# Crystals that contain lead: minimum direct gaps

Calculations with PBE0@PBE, run in GPAW, supply the minimum direct gaps of the 10 crystals that contain lead in the table. We take the geometries from an earlier relaxation with LDA. The formula alone determines the mean atomic mass, so this column is not a calculated result.

| crystal | structure | mean atomic mass (u) | minimum direct gap (eV) |
|---|---|---|---|
| SrHf2PbO6 | Amm2 | 75 | 5.9 |
| BaHf2PbO6 | P4/mmm | 80 | 5.7 |
| K2WPbF12 | Cmmm | 44 | 5.4 |
| ZrSnPb2O6 | Pmm2 | 72 | 4.5 |
| SnPbBi2O6 | R3 | 84 | 4.1 |
| LaNbPb2O6 | Pmm2 | 74 | 3.8 |
| PbBiClO2 | Cmcm | 97 | 3.6 |
| TaPb2BiO6 | I4/m | 90 | 3.5 |
| CsPbBr3 | I4/mcm | 116 | 2.7 |
| HgPbS2 | R3m | 118 | 2.4 |

Crystals with a larger minimum direct gap tend to have a lower mean atomic mass. One exception involves SrHf2PbO6 and K2WPbF12. Although SrHf2PbO6 has the larger minimum direct gap, with 5.9 eV against 5.4 eV, its mean atomic mass of 75 u is higher than that of K2WPbF12, 44 u. At the top of the range in minimum direct gap stands SrHf2PbO6 with 5.9 eV. At the bottom stands HgPbS2 with 2.4 eV.